Below are 17 crystals with the zinc-blende structure with their lattice parameters a, as calculated in VASP with B3LYP. The mean atomic mass is simply derived from the formula, so it does not depend on the calculations.

```
crystal,a (Å),mean atomic mass (u)
BeS,4.893,21
SiO,5.014,22
GaN,4.547,42
BAs,4.826,43
GaF,5.732,44
ZnS,5.498,49
GaP,5.538,50
BeTe,5.714,68
ZnSe,5.791,72
GaAs,5.769,72
InP,5.986,73
CuI,6.230,95
CdSe,6.251,96
GaSb,6.234,96
SnSe,6.846,99
CdTe,6.684,120
AuW,5.854,190
```

Of all crystals in the table, SnSe has the largest lattice parameter a (6.846 Å) and GaN the smallest lattice parameter a (4.547 Å). There is a rough trend that the lattice parameter a is larger where the mean atomic mass is higher. AuW and CdSe go the other way. Although the mean atomic mass of AuW (190 u) is higher than that of CdSe (96 u), the lattice parameter a of AuW (5.854 Å) is smaller than that of CdSe (6.251 Å). We see this again for GaN compared with BeS: the mean atomic mass is 42 u for GaN and 21 u for BeS, so GaN has the higher mean atomic mass, but the lattice parameter a of GaN is smaller at 4.547 Å versus 4.893 Å. Looking at the 3 crystals that contain selenium, their lattice parameter a averages 6.296 Å. The other crystals average 5.609 Å. Here is a series where one element moves down its group: GaN 4.547 Å, GaP 5.538 Å, GaAs 5.769 Å, GaSb 6.234 Å. The lattice parameter a rises at every step.